The following values are calculated, not measured: band gap and Debye temperature for 12 crystals of space group R3, obtained with PBEsol in the unnamed code.

\begin{tabular}{lrr}
\hline
crystal & band gap (eV) & elastic Debye temperature (K) \\
\hline
ScAl3O6 & 5.17 & 865 \\
Mg2SiGeO6 & 4.66 & 789 \\
Zn4Si3GeO12 & 3.08 & 771 \\
HfZn2SiO6 & 3.44 & 591 \\
LuAl2GaO6 & 4.15 & 579 \\
Mg2HfTiO6 & 3.83 & 567 \\
Y3AlO6 & 4.58 & 528 \\
Na2TaNbO6 & 2.69 & 490 \\
MgZnSn2O6 & 1.96 & 475 \\
GdGa3O6 & 2.67 & 467 \\
Hf3Si3N8 & 2.70 & 459 \\
AlGa4InP6 & 1.23 & 408 \\
\hline
\end{tabular}

Crystals with a higher Debye temperature tend to have a larger band gap as well, although the trend is not strict. Compare Zn4Si3GeO12 with Y3AlO6. The Debye temperature is 771 K for Zn4Si3GeO12 and 528 K for Y3AlO6, so it is higher for Zn4Si3GeO12, yet the band gap of Zn4Si3GeO12, 3.08 eV, is smaller than the 4.58 eV of Y3AlO6.

With PBEsol, calculated band gaps tend to be smaller than the measured values.